### Films with (11-20) faces: work function and density of states near the Fermi level

This table covers work function and density of states near the Fermi level for 13 films with (11-20) faces. The numbers come from calculations. They were run in VASP 6.6.1 with r2SCAN. The crystal structures were relaxed beforehand with PBEsol.

| crystal | crystal structure | film | work function (eV) | DOS within 0.2 eV of the Fermi level (states/eV per atom) |
|---|---|---|---|---|
| TaMoN2(11-20) | P3m1 | 4.6 Å | 3.405 | 0.37 |
| ZnSnBi2(11-20) | R3m | 6.9 Å | 4.598 | 0.55 |
| CoNi(11-20) | WC type | 7.3 Å | 4.337 | 0.96 |
| TaNb3N4(11-20) | P-6m2 | 7.4 Å | 3.994 | 0.36 |
| AlNi(11-20) | P3m1 | 6.8 Å | 4.412 | 0.64 |
| NiAs(11-20) | – | 7 Å, Ni at the surface | 5.074 | 0.57 |
| CaSi2(11-20) | R-3m | 3.8 Å | 3.645 | 0.44 |
| Hf2AsP(11-20) | P6_3/mmc | 7.4 Å | 4.035 | 0.49 |
| AgRu(11-20) | WC type | 8.1 Å | 4.316 | 0.95 |
| YZrHCl(11-20) | R3m | 3.5 Å | 2.899 | 0.87 |
| Al5NiCuPt2(11-20) | P3m1 | 6.1 Å | 4.636 | 0.49 |
| Y(11-20) | hcp | 7.2 Å | 2.981 | 1.78 |
| SrPdAs(11-20) | P6_3/mmc | 4.2 Å | 3.890 | 1.09 |

Y(11-20) has the highest density of states near the Fermi level in the table, at 1.78 states/eV per atom. TaNb3N4(11-20) has the lowest, at 0.36 states/eV per atom. The work function and the density of states near the Fermi level show no clear relation in this table.